For 17 crystals of space group I-42m that contain tin, the formation energy and mean nearest-neighbour distance were calculated with MACE-MPA-0 using MACE, and the results are collected in the following table. While the other quantities were calculated, the mean atomic mass is obtained simply from the formula.

```
crystal,formation energy (eV/atom),mean nearest-neighbour distance (Å),mean atomic mass (u)
GeSn3O8,-1.68,1.95,46
Zr2GeSnO8,-2.61,1.97,42
SrAl2SnO6,-2.55,2.00,36
ZrSn3O8,-2.12,2.04,48
BaAl2SnO6,-2.44,2.05,41
ZrNb2SnO8,-2.54,2.05,44
SrSn2PbO6,-1.96,2.19,63
YTlSn2O6,-1.96,2.20,63
RbLaSn2O6,-2.19,2.20,56
CsYSn2O6,-2.04,2.22,56
NiCu2SnS4,-0.33,2.27,54
FeCu2SnS4,-0.34,2.32,54
Li2CoSnS4,-0.70,2.34,40
Si3Ge4Sn,0.06,2.45,62
MnCu2SnSe4,-0.35,2.48,77
ZnAu2SnTe4,-0.20,2.74,136
In4Sn3Pb,0.06,3.08,128
```

Of all the entries, GeSn3O8 shows the smallest mean nearest-neighbour distance and In4Sn3Pb the largest, with values of 1.95 Å and 3.08 Å respectively. In general, the formation energy is higher where the mean nearest-neighbour distance is larger, with some exceptions. A case that does not fit is that of RbLaSn2O6 and GeSn3O8. The mean nearest-neighbour distance is 2.20 Å for RbLaSn2O6 and 1.95 Å for GeSn3O8, and the formation energy is -2.19 eV/atom and -1.68 eV/atom, so the crystal with the larger mean nearest-neighbour distance here has the lower formation energy.